Listed below are the maximum atomic spin moment, surface energy, work function and density of states near the Fermi level of 6 films with (001) faces that contain copper, as calculated with PBEsol in Quantum ESPRESSO.

| crystal | crystal structure | film | max. spin moment of an atom (μB) | surface energy (J/m²) | work function (eV) | DOS within 0.2 eV of the Fermi level (states/eV per atom) |
|---|---|---|---|---|---|---|
| Co2NiCu2(001) | Immm | 6.2 Å | 1.869 | 3.186 | 4.356 | 1.5 |
| CoCu(001) | Pmmn | 10.0 Å | 1.619 | 2.155 | 4.392 | 1.0 |
| NiCu(001) | C2/m | 4.2 Å | 0.429 | 2.187 | 4.708 | 1.3 |
| CoCu2(001) | I4/mmm | 11.0 Å | 1.669 | 1.892 | 4.748 | 0.9 |
| Co2Cu3(001) | Immm | 18.4 Å | 1.698 | 2.005 | 4.842 | 1.0 |
| CoCu5(001) | P2/m | 18.5 Å | 1.477 | 1.739 | 4.987 | 0.7 |

As a tendency, surface energy and density of states near the Fermi level rise together. Entries with a higher surface energy generally show a higher density of states near the Fermi level. The highest surface energy in the table belongs to Co2NiCu2(001), at 3.186 J/m², and the lowest to CoCu5(001), at 1.739 J/m².